Below are the mean nearest-neighbour distance, electron affinity and band gap of 13 films that contain aluminium. All values come from PBEsol calculations run in VASP.

```
crystal          crystal structure                     film  mean nearest-neighbour distance (Å)  electron affinity (eV)  band gap (eV)
Al2SbAs(11-20)                P3m1                   10.4 Å                                2.496                    4.03           1.01
AlInSbP(11-20)                P3m1                    8.5 Å                                2.464                    3.85           1.29
AlGa5P6(010)                    Cm                   11.5 Å                                2.335                    4.40           0.99
Al2InBP4(11-20)               P3m1                    7.5 Å                                2.207                    4.02           1.30
Sc2AlIn2N5(100)                  –   9 Å, Al at the surface                                2.021                    4.42           0.22
AlIn2N3(010)                  Imm2                   20.3 Å                                1.975                    4.62           0.56
ScAlO3(11-20)                  R3m                    9.6 Å                                1.874                    2.37           3.92
Al5Ga2N7(110)                    –  11 Å, Ga at the surface                                1.871                    3.59           2.42
Li2AlGaO4(010)                C2/m                    5.7 Å                                1.867                    3.12           3.06
NaLiAl2O4(010)                C2/m                    5.7 Å                                1.861                    2.00           3.59
AlGaO3(11-20)                  R3m                   10.8 Å                                1.849                    4.55           2.27
GaAlN2(11-20)                  R3m                    6.3 Å                                1.843                    3.78           2.03
AlB2N3(11-20)                 P3m1                    6.9 Å                                1.562                    3.26           1.89
```

The electron affinity mostly decreases as the band gap increases, with some exceptions. Compare AlGaO3(11-20) and AlInSbP(11-20): the band gap is 2.27 eV for AlGaO3(11-20) and 1.29 eV for AlInSbP(11-20), so AlGaO3(11-20) has the larger band gap. Its electron affinity is nevertheless larger, at 4.55 eV against 3.85 eV. Of the crystals in the table, AlIn2N3(010) has the largest electron affinity, at 4.62 eV, and NaLiAl2O4(010) has the smallest electron affinity, at 2.00 eV.